The formation energy, elastic constant C11 and Poisson's ratio of crystals that contain carbon

We computed the formation energy, elastic constant C11 and Poisson's ratio of 12 crystals that contain carbon at the SevenNet-0 level in SevenNet, and the table gathers the values. Unlike the calculated values, the mean atomic mass comes from the formula rather than from the calculations.

| crystal | formation energy (eV/atom) | C11 (GPa) | mean atomic mass (u) | Poisson's ratio |
|---|---|---|---|---|
| Zr2CO (R-3m) | -1.767 | 321.9 | 52.6 | 0.3185 |
| Hf5AlSiC3 (R3m) | -0.845 | 247.7 | 98.4 | 0.3064 |
| Zr2GaC (P6_3/mmc) | -0.756 | 171.5 | 66.0 | 0.3435 |
| TiNbC2 (P4/mmm) | -0.754 | 455.2 | 41.2 | 0.2930 |
| TaNbC2 (P4/mmm) | -0.590 | 474.3 | 74.5 | 0.3097 |
| TaNbSiC (R3m) | -0.587 | 272.8 | 78.5 | 0.3569 |
| TaVC (P3m1) | -0.516 | 322.0 | 81.3 | 0.3274 |
| Ti2Mo2SiC3 (P6_3/mmc) | -0.500 | 262.7 | 44.0 | 0.3871 |
| HfNbMoC (P-6m2) | -0.271 | 232.7 | 94.8 | 0.3840 |
| GeSnCO (R3m) | 0.011 | 162.3 | 54.8 | 0.4108 |
| MoSiC2 (P-4m2) | 0.203 | 305.8 | 37.0 | 0.4082 |
| Si3PbC4 (R3m) | 0.878 | 381.2 | 42.4 | 0.3234 |

Of all the entries, GeSnCO reaches the highest Poisson's ratio (0.4108), while TiNbC2 has the lowest Poisson's ratio (0.2930). The Poisson's ratio and the formation energy largely go together in this set: a higher Poisson's ratio usually comes with a higher formation energy. Compare Ti2Mo2SiC3 and Si3PbC4. Ti2Mo2SiC3 has the higher Poisson's ratio, 0.3871 against 0.3234, yet the formation energy of Ti2Mo2SiC3, at -0.500 eV/atom, is lower than the 0.878 eV/atom of Si3PbC4. A second exception is Zr2CO, which has a higher Poisson's ratio than TiNbC2 (0.3185 against 0.2930), yet its formation energy is lower than that of TiNbC2 (-1.767 eV/atom against -0.754 eV/atom). Although their Poisson's ratio is nearly identical, 0.3274 for TaVC and 0.3234 for Si3PbC4, the two differ clearly in formation energy, with -0.516 eV/atom and 0.878 eV/atom.